In this example, the unnamed code and PBEsol were used to calculate the minimum optical phonon frequency, Young's modulus and lattice parameter c for 6 crystals of space group Cmc2_1 that contain phosphorus, and the results are collected in the table below.

| crystal | min. optical phonon at Γ (cm⁻¹) | Young's modulus (GPa) | c (Å) |
|---|---|---|---|
| Ga2BP3 | 95 | 177.84 | 5.92 |
| Al3P2N | 117 | 145.41 | 5.81 |
| Sr2ZnAsP | 76 | 75.93 | 7.53 |
| MoP2 | 217 | 329.46 | 4.95 |
| In3As2P | 41 | 70.45 | 6.98 |
| Al3As2P | 74 | 102.29 | 6.50 |

The highest Young's modulus belongs to MoP2, at 329.46 GPa. At the other end sits In3As2P, whose Young's modulus of 70.45 GPa is the lowest in the table. As a general pattern, the Young's modulus tends to be higher where the minimum optical phonon frequency is higher. Some crystals may not follow it. Not every pair follows it. Compare Al3P2N and Ga2BP3: the minimum optical phonon frequency of Al3P2N is 117 cm⁻¹, that of Ga2BP3 is 95 cm⁻¹, but for the Young's modulus we find 145.41 GPa for Al3P2N and 177.84 GPa for Ga2BP3, so the Young's modulus of Al3P2N is lower. On average, the Young's modulus is 82.89 GPa for the 3 crystals that contain arsenic and 217.57 GPa for the remaining ones.